For each of 18 crystals that contain silver, the table gives density and bulk modulus. The values come from calculations with PBEsol, carried out in VASP 6.6.1.

| crystal | structure | density (g/cm³) | bulk modulus (GPa) |
|---|---|---|---|
| KAgO | I4/mmm | 4.17 | 32.51 |
| Mg2AlAgTe4 | I-42m | 4.55 | 42.16 |
| AgNO3 | R3m | 4.70 | 43.15 |
| CaAgP | P-62m | 5.17 | 77.94 |
| Li2InAg | F-43m | 5.77 | 50.98 |
| AgI | wurtzite | 5.82 | 34.14 |
| ScAgTeS | Pmm2 | 5.84 | 54.09 |
| MgAgSn | half-Heusler | 6.23 | 64.66 |
| Ag2HgSiTe3S | Cm | 6.34 | 33.66 |
| LaMgAg2 | Heusler | 6.93 | 64.40 |
| YAg | CsCl type | 7.12 | 75.59 |
| InAg | P6/mmm | 8.32 | 71.52 |
| In2CuAg | P-6m2 | 8.93 | 79.58 |
| AgWO3 | cubic perovskite | 9.54 | 241.40 |
| AgAuTe | Cmcm | 9.75 | 42.05 |
| Co2Ag | I4/mmm | 9.93 | 167.44 |
| NiAg3 | Cu3Au type | 10.56 | 137.42 |
| Ag3Pd3Sn2 | Pmm2 | 10.93 | 136.68 |

The table shows a tendency for the density to be higher in crystals whose bulk modulus is higher. An exception is CaAgP: its bulk modulus is higher than that of AgAuTe (77.94 GPa against 42.05 GPa), but its density is lower (5.17 g/cm³ against 9.75 g/cm³). Mg2AlAgTe4 and AgAuTe have nearly the same bulk modulus (42.16 GPa and 42.05 GPa), but their density differs clearly: 4.55 g/cm³ and 9.75 g/cm³.